Band gaps across a set of crystals that contain silicon

We calculated the band gaps of 10 crystals that contain silicon with PW91, running the calculations in ABINIT. The table gathers the results. Before these calculations, the crystal structures had been relaxed with a different method, PBE. The mean atomic mass was not calculated in the usual sense. You can get it from the formula alone.

<table>
<tr><th>crystal</th><th>structure</th><th>mean atomic mass (u)</th><th>band gap (eV)</th></tr>
<tr><td>SiO2</td><td>P3_121</td><td>20.03</td><td>5.7</td></tr>
<tr><td>SiC</td><td>P3m1</td><td>20.05</td><td>1.8</td></tr>
<tr><td>SiC</td><td>zinc blende</td><td>20.05</td><td>1.4</td></tr>
<tr><td>SiC</td><td>NiAs type</td><td>20.05</td><td>0.0</td></tr>
<tr><td>SiC</td><td>P6_3mc</td><td>20.05</td><td>2.1</td></tr>
<tr><td>Si7SnC8</td><td>P3m1</td><td>25.71</td><td>0.7</td></tr>
<tr><td>Si4Ge</td><td>Imma</td><td>36.99</td><td>0.5</td></tr>
<tr><td>Si5Ge3</td><td>P-43m</td><td>44.79</td><td>0.5</td></tr>
<tr><td>TiTa2Si6</td><td>C222</td><td>64.25</td><td>0.0</td></tr>
<tr><td>HfTa2Si6</td><td>C222</td><td>78.77</td><td>0.0</td></tr>
</table>

Even with nearly equal mean atomic mass, at 20.03 u for SiO2 and 20.05 u for SiC (P3m1), the two crystals differ clearly in band gap, which is 5.7 eV and 1.8 eV. Sort the rows by mean atomic mass and the band gap mostly drops as you go, so a higher mean atomic mass usually means a smaller band gap. Not every pair follows this rule. Si7SnC8 has a higher mean atomic mass than SiC (NiAs type) (25.71 u against 20.05 u), yet its band gap is larger: 0.7 eV against 0.0 eV.